**Computed band gap and effective hole mass of crystals that contain phosphorus**

The table lists band gap and effective hole mass for 6 crystals that contain phosphorus, calculated at the PBE level with GPAW 26.7.0. Mean atomic masses are taken from the formulas, not from the calculations.

<table>
<tr><th>crystal</th><th>structure</th><th>mean atomic mass (u)</th><th>band gap (eV)</th><th>hole mass (mₑ)</th></tr>
<tr><td>AlGa2BP4</td><td>Pm</td><td>37.64</td><td>0.82</td><td>0.308</td></tr>
<tr><td>K2Pb2SbP</td><td>P3m1</td><td>107.55</td><td>0.31</td><td>0.236</td></tr>
<tr><td>Al2InP3</td><td>P3m1</td><td>43.62</td><td>1.35</td><td>0.299</td></tr>
<tr><td>Al4As3P</td><td>P3m1</td><td>45.46</td><td>1.66</td><td>0.300</td></tr>
<tr><td>AlIn5P6</td><td>P-4m2</td><td>65.58</td><td>0.76</td><td>0.152</td></tr>
<tr><td>AlIn5P6</td><td>P3m1</td><td>65.58</td><td>0.77</td><td>0.181</td></tr>
</table>

Al4As3P has the largest band gap in the table (1.66 eV), and K2Pb2SbP has the smallest band gap (0.31 eV). Crystals with a higher mean atomic mass mostly have a smaller band gap, though not without exception. The tendency does not hold for Al4As3P and AlGa2BP4. With a higher mean atomic mass (45.46 u against 37.64 u), Al4As3P still has a larger band gap (1.66 eV against 0.82 eV).